### Density and mean nearest-neighbour distance for crystals that contain potassium

SevenNet calculations with SevenNet-l3i5 gave the density and mean nearest-neighbour distance of the 11 crystals that contain potassium tabulated below. The formula, not the calculation, gives the mean atomic mass.

| crystal | structure | density (g/cm³) | mean nearest-neighbour distance (Å) | mean atomic mass (u) |
|---|---|---|---|---|
| RbKFe4As4 | Cmmm | 5.25 | 2.5703 | 64.76 |
| Rb3KTa4O12 | Cm | 5.90 | 2.0966 | 60.56 |
| K3Sb | Fm-3m | 2.51 | 3.7160 | 59.76 |
| K2OsBrCl5 | I4mm | 3.37 | 2.6380 | 58.40 |
| K2ReCl6 | Fm-3m | 3.07 | 2.6421 | 53.01 |
| KZr2BiO6 | P4/mmm | 6.01 | 2.2497 | 52.65 |
| KLaSn2O6 | Amm2 | 6.14 | 2.2082 | 51.14 |
| K3P | Fm-3m | 1.93 | 3.4617 | 37.07 |
| KNbO3 | P4mm | 4.38 | 2.1190 | 36.00 |
| KNaNb2O6 | R3 | 4.27 | 2.0640 | 34.39 |
| K2ZnF4 | I4/mmm | 3.20 | 2.2266 | 31.37 |

- As a rule, the density is lower where the mean nearest-neighbour distance is larger.
- KZr2BiO6 is an exception: its mean nearest-neighbour distance is larger than that of KNaNb2O6 (2.2497 Å against 2.0640 Å), yet its density is higher (6.01 g/cm³ against 4.27 g/cm³).
- The same reversal holds for RbKFe4As4 relative to K2ZnF4: a larger mean nearest-neighbour distance (2.5703 Å against 2.2266 Å) together with a higher density (5.25 g/cm³ against 3.20 g/cm³).